Computed density of states near the Fermi level, maximum atomic spin moment and degree of spin polarisation near the Fermi level for crystals that contain manganese

This table holds calculated density of states near the Fermi level, maximum atomic spin moment and degree of spin polarisation near the Fermi level for 8 crystals that contain manganese, obtained with r2SCAN in VASP. Before these calculations, the crystal structures were relaxed with PBE.

| crystal | structure | DOS within 0.2 eV of the Fermi level (states/eV per atom) | max. spin moment of an atom (μB) | degree of spin polarisation (%) |
|---|---|---|---|---|
| Mn3Si | Fm-3m | 0.843 | 2.86 | 27.6 |
| MnCoPd2 | Pmmm | 0.700 | 4.06 | 61.8 |
| MnNiAs | half-Heusler | 0.299 | 3.89 | 74.7 |
| MnFe4Ni3Pt2 | Pm | 0.630 | 3.75 | 52.7 |
| Cs2MnAuCl6 | P-3m1 | 0.446 | 4.35 | 98.3 |
| MnO | rock salt | 0.044 | 4.54 | 41.7 |
| GdMn2Ge2 | I4/mmm | 0.573 | 6.84 | 18.9 |
| MnCo2RuPb2 | P-3m1 | 0.457 | 3.75 | 12.7 |

For degree of spin polarisation near the Fermi level, the extremes were Cs2MnAuCl6 at 98.3 % and MnCo2RuPb2 at 12.7 %. The values showed no evident connection between degree of spin polarisation near the Fermi level and density of states near the Fermi level.